## Crystals that contain platinum and their formation energies

The table below lists the formation energies of 10 crystals that contain platinum, calculated with PBE+D3(BJ) in GPAW 26.7.0. No calculation is needed for the mean atomic mass, which is determined by the formula.

| crystal | structure | formation energy (eV/atom) | mean atomic mass (u) |
|---|---|---|---|
| TiPtS4 | C2/m | -0.854 | 61.86 |
| NbPt2S6 | C2/m | -0.576 | 75.05 |
| ZrTa2PtSe8 | C2 | -0.737 | 106.66 |
| Pt3Se4S2 | P-3m1 | -0.385 | 107.25 |
| Pt2Se3S | P2_1/m | -0.389 | 109.86 |
| HfPt3Se8 | P2/m | -0.558 | 116.29 |
| Pt3TeSe5 | R3 | -0.369 | 123.08 |
| Pt4Te3Se4S | P3m1 | -0.375 | 125.92 |
| NiPtTe4 | C2/m | -0.327 | 127.36 |
| Pt4Te3Se5 | P3m1 | -0.358 | 129.83 |

Of all entries, NiPtTe4 has the highest formation energy (-0.327 eV/atom) and TiPtS4 the lowest (-0.854 eV/atom). In general, a higher formation energy goes with a higher mean atomic mass in this table, though not in every case. One case against the tendency: Pt3Se4S2, with a higher formation energy than HfPt3Se8 (-0.385 eV/atom against -0.558 eV/atom), has a mean atomic mass of 107.25 u, which is lower than the 116.29 u of HfPt3Se8. Averaged over the 4 crystals that contain tellurium, the formation energy is -0.357 eV/atom, compared with -0.583 eV/atom for the rest.